Films with (11-20) faces: surface energy and electron affinity

This table holds calculated surface energy and electron affinity for 17 films with (11-20) faces. The method was PBE, and the program was CP2K 2026.2.

```
crystal          crystal structure   film  surface energy (J/m²)  electron affinity (eV)
LaTiTaO6(11-20)               P312  7.9 Å                   1.12                     3.8
Zn2TeSe(11-20)                P3m1  8.4 Å                   0.18                     3.7
Cd2TeSe(11-20)                P3m1  4.5 Å                   0.16                     3.5
SiGe6C(11-20)                 P3m1  9.6 Å                   0.68                     4.5
CdPbTe2(11-20)                R-3m  6.7 Å                   0.35                     4.5
LuF3(11-20)                  P-3m1  3.9 Å                   0.17                     2.1
ZnHgTeSe(11-20)                R3m  8.8 Å                   0.05                     4.1
ScTlS2(11-20)             P6_3/mmc  9.5 Å                   0.51                     2.8
CoAgO2(11-20)             P6_3/mmc  5.8 Å                   1.28                     4.4
WSi3C4(11-20)                 P3m1  6.2 Å                   2.28                     4.9
ScAlN2(11-20)                 P3m1  8.3 Å                   1.40                     2.1
Y2ScInN4(11-20)               R-3m  5.1 Å                   2.20                     3.0
YBiO3(11-20)                  P3m1  7.5 Å                   0.57                     1.8
Sn2SeS(11-20)                 R-3m  8.4 Å                   0.18                     3.8
InCuO2(11-20)                  R3m  5.2 Å                   0.66                     4.5
AlInP2(11-20)                  R3m  6.1 Å                   0.74                     4.9
In2CS(11-20)                   R3m  7.7 Å                   0.74                     4.4
```

For the 3 crystals that contain scandium, the electron affinity averages 2.6 eV. The remaining crystals average 3.9 eV. No clear link between electron affinity and surface energy appears here.